Below are density and elastic constant C12 of 7 crystals that contain hafnium. All values were calculated with MACE-MPA-0+D3(BJ) in MACE.

```
crystal    structure  density (g/cm³)  C12 (GPa)
ZrHf2Se5S       P3m1              6.8         17
Hf2Se3S        P-3m1              7.4         19
ZrHfGe2O8      I-4m2              6.3         81
HfO2        fluorite             10.9         89
Sr2HfSnO6       P4/m              7.0         93
CaHfAl2O6     P4/mmm              6.3        129
HfO2        P4_2/nmc             10.6        250
```

Sorting by elastic constant C12 gives no clear trend in density. The highest elastic constant C12 belongs to HfO2 (P4_2/nmc) (250 GPa), the lowest elastic constant C12 to ZrHf2Se5S (17 GPa).